The maximum shift of a host atom and defect formation energy of 13 point defects in crystals that contain titanium are given in the table below. None of these values is measured: each was calculated with PBEsol in the unnamed code.

| crystal | crystal structure | defect | max. shift of a host atom (Å) | defect formation energy (eV) |
|---|---|---|---|---|
| Ti3NbCN3 | R3m | Ti-on-Nb antisite, cell of 32 atoms | 0.0 | -1.103 |
| Zr2HfTiO8 | I-42m | Hf-on-Zr antisite, cell of 48 atoms | 0.0 | -0.074 |
| ZrTi3Si8 | Amm2 | Zr-on-Ti antisite (site 1 of 2), cell of 36 atoms | 0.1 | -0.011 |
| Ti3VSi4 | Pmmm | Si-on-V antisite, cell of 32 atoms | 0.2 | 0.733 |
| TiTaSi4 | Amm2 | Ta-on-Ti antisite, cell of 30 atoms | 0.0 | 1.024 |
| ZrTiSi4 | Amm2 | Si vacancy (site 3 of 4), cell of 29 atoms | 0.1 | 1.742 |
| TiPtSi2 | Pm | Si-on-Pt antisite (next to 6 Si and 4 Ti), cell of 32 atoms | 0.3 | 1.897 |
| Ti2ZnSn | Pmmm | Zn vacancy, cell of 31 atoms | 0.1 | 2.081 |
| TiTaCN | R3m | N vacancy, cell of 27 atoms | 0.1 | 2.175 |
| TiSiGe | Fdd2 | Ge vacancy, cell of 35 atoms | 0.2 | 2.455 |
| TiTa2NbCo8 | P3m1 | Ta vacancy (next to 12 Co, 3 Nb and 1 Ti), cell of 35 atoms | 0.3 | 2.596 |
| HfTiPb2O6 | P4mm | O vacancy (next to 1 Ti), cell of 39 atoms | 0.4 | 5.033 |
| Ba3Ti2TaO9 | Cmmm | Ti vacancy, cell of 29 atoms | 0.2 | 9.883 |

Broadly speaking, the maximum shift of a host atom and the defect formation energy rise together, though there are some exceptions. The Si-on-V antisite in Ti3VSi4 and the Zn vacancy in Ti2ZnSn are a case where the tendency fails, since the Si-on-V antisite in Ti3VSi4 has the larger maximum shift of a host atom (0.2 Å compared with 0.1 Å) but a defect formation energy that is lower (0.733 eV compared with 2.081 eV). The defect formation energy ranges from -1.103 eV for the Ti-on-Nb antisite in Ti3NbCN3 up to 9.883 eV for the Ti vacancy in Ba3Ti2TaO9.

All defects considered here are neutral, and the energies refer to exchanging atoms with the pure elements.